# Crystals that contain barium and their density, mean nearest-neighbour distance and maximum zone-centre phonon frequency without LO shift

We consider 12 crystals that contain barium. Their density, mean nearest-neighbour distance and maximum zone-centre phonon frequency without LO shift were calculated with UPET 0.3.1 at the PET-MAD-S 1.6 level and are listed below. The column with the mean atomic mass requires no calculation, since it is determined by the formula alone.

| crystal | structure | density (g/cm³) | mean nearest-neighbour distance (Å) | mean atomic mass (u) | max. phonon at Γ, no LO shift (cm⁻¹) |
|---|---|---|---|---|---|
| BaHgBi | P-6m2 | 8.4 | 3.26 | 182.3 | 92.6 |
| Ba2SbI | P4/mmm | 4.9 | 3.47 | 130.8 | 115.8 |
| Ba3Mg2Zr3Sb10 | Amm2 | 6.4 | 2.99 | 108.4 | 259.1 |
| Ba2MgBr6 | P-3m1 | 4.2 | 3.02 | 86.5 | 303.6 |
| BaYSe2F | P4/mmm | 4.9 | 2.70 | 80.6 | 419.1 |
| BaSrGa8 | C2/m | 6.0 | 2.75 | 78.3 | 218.9 |
| BaAsF | Cmcm | 5.4 | 2.60 | 77.1 | 242.3 |
| BaWS4 | I4_1/a | 4.3 | 2.37 | 74.9 | 483.0 |
| Ba2CuClO2 | R-3m | 4.5 | 2.31 | 67.6 | 651.8 |
| BaAlSi | P-6m2 | 3.8 | 2.85 | 64.1 | 417.8 |
| BaSrF4 | R-3m | 4.6 | 2.54 | 50.2 | 305.4 |
| BaCaCl2F2 | R-3m | 3.3 | 2.74 | 47.7 | 282.5 |

On the whole, the crystals with the higher density are also those with the higher mean atomic mass. BaAsF and Ba2MgBr6 form an exception: with density values of 5.4 g/cm³ and 4.2 g/cm³, the mean atomic mass of BaAsF (77.1 u) is lower than that of Ba2MgBr6 (86.5 u). The volume per atom of Ba2MgBr6 is 34.2 Å³, whereas that of BaAsF is 23.9 Å³. This difference outweighs the heavier atoms of Ba2MgBr6 and makes it the less dense crystal.